For 6 crystals of space group C2, the table gives the minimum direct gaps as calculated with r2SCAN+D4 in VASP. All crystal structures were relaxed beforehand with PBE. The mean atomic mass follows from the formula and is not a calculated result.

```
crystal	minimum direct gap (eV)	mean atomic mass (u)
In4SeS5	0.660	69.86
CdHg5Te6	0.853	156.75
CdHg5Se6	1.079	132.43
AlInHgTe2Se2	1.152	107.93
CdHg5S6	1.580	108.98
AlInHgSe2S2	1.656	80.64
```

No clear relation between mean atomic mass and minimum direct gap appears in these data. Of all entries, AlInHgSe2S2 has the largest minimum direct gap and In4SeS5 the smallest minimum direct gap, with 1.656 eV and 0.660 eV. In the series CdHg5S6 1.580 eV, CdHg5Se6 1.079 eV, CdHg5Te6 0.853 eV, one element moves down its group and the minimum direct gap decreases at each step. Nearly equal mean atomic mass does not imply similar minimum direct gap: AlInHgTe2Se2 and CdHg5S6 have 107.93 u and 108.98 u, but 1.152 eV and 1.580 eV.